For 8 crystals of space group I4/mmm that contain oxygen, the table gives the Young's modulus and mean nearest-neighbour distance as obtained from PBE calculations carried out with SIESTA 5.4.2.

```
crystal    Young's modulus (GPa)  mean nearest-neighbour distance (Å)
Sr4Sb2O                    69.36                                2.869
Sr4As2O                    82.17                                2.760
K5NaAu2O2                  34.66                                2.740
KNa5Au2O2                  53.84                                2.541
CaSc2CO2                  119.50                                2.239
MgZn2CdO4                 174.43                                2.162
Mg3Cu2O5                  224.03                                2.116
BaO2                       85.23                                1.920
```

As a rule, though not always, a crystal with a larger mean nearest-neighbour distance has a lower Young's modulus. The trend does not hold for Sr4Sb2O and K5NaAu2O2. With 2.869 Å, Sr4Sb2O has the larger mean nearest-neighbour distance (against 2.740 Å for K5NaAu2O2), but its Young's modulus is higher: 69.36 GPa against 34.66 GPa. Of the crystals listed, Sr4Sb2O has the largest mean nearest-neighbour distance, 2.869 Å, and BaO2 the smallest, 1.920 Å.

We should keep in mind that such calculations do not show whether every one of these crystals can be made. Some are known only on paper.